Calculations with UPET at the PET-MAD-S 1.6 level have now been completed for 9 crystals that contain niobium, and the table gives their longitudinal speed of sound, Debye temperature, mean nearest-neighbour distance and bulk modulus.

| crystal | longitudinal speed of sound (km/s) | elastic Debye temperature (K) | mean nearest-neighbour distance (Å) | bulk modulus (GPa) |
|---|---|---|---|---|
| Ti3NbN4 (P4/mmm) | 8.42 | 707.5 | 2.11 | 264 |
| TaNbVC3 (P-3m1) | 6.88 | 610.7 | 2.17 | 243 |
| HfTaNbN3 (I4mm) | 5.79 | 470.4 | 2.19 | 249 |
| NbN (I4_1md) | 8.46 | 759.8 | 2.22 | 298 |
| Ti2Ta2NbVSi12 (C2) | 7.33 | 634.8 | 2.53 | 155 |
| TaNb5P6 (Cm) | 6.45 | 485.3 | 2.54 | 169 |
| TaNbSiGe (Pmmm) | 5.06 | 336.5 | 2.61 | 159 |
| Nb3Se4 (P6_3/m) | 4.59 | 323.1 | 2.61 | 70 |
| NbMo3 (Immm) | 5.37 | 382.3 | 2.74 | 170 |

The order by longitudinal speed of sound is the same as the order by Debye temperature, for every crystal in the table. Among these crystals, NbN has the highest Debye temperature (759.8 K) and Nb3Se4 the lowest (323.1 K).